In-plane Young's modulus and mean nearest-neighbour distance across single layers

The in-plane Young's modulus and mean nearest-neighbour distance in this table came from rev-vdW-DF2 calculations run in CP2K, one for each of the 9 single layers.

| crystal | in-plane Young's modulus (N/m) | mean nearest-neighbour distance (Å) |
|---|---|---|
| GeBi2Te4 | 76.7 | 3.06 |
| GeSb2Te3Se | 75.1 | 2.96 |
| WMoTe4 | 84.3 | 2.75 |
| NbSe2 | 78.9 | 2.63 |
| TaSe2 | 90.4 | 2.61 |
| ZrS2 | 78.4 | 2.56 |
| WTeS | 116.1 | 2.54 |
| ReTeS | 86.8 | 2.52 |
| TaS2 | 110.6 | 2.48 |

- When we lined up mean nearest-neighbour distance against in-plane Young's modulus, the crystals with a larger mean nearest-neighbour distance mostly had a lower in-plane Young's modulus, though not in every case.
- Take WMoTe4 and ZrS2. WMoTe4 had a larger mean nearest-neighbour distance (2.75 Å vs. 2.56 Å) but a higher in-plane Young's modulus (84.3 N/m vs. 78.4 N/m), which went against the trend.
- For ZrS2 and WTeS the mean nearest-neighbour distance was practically the same (2.56 Å and 2.54 Å), while the in-plane Young's modulus was not, with 78.4 N/m for ZrS2 and 116.1 N/m for WTeS.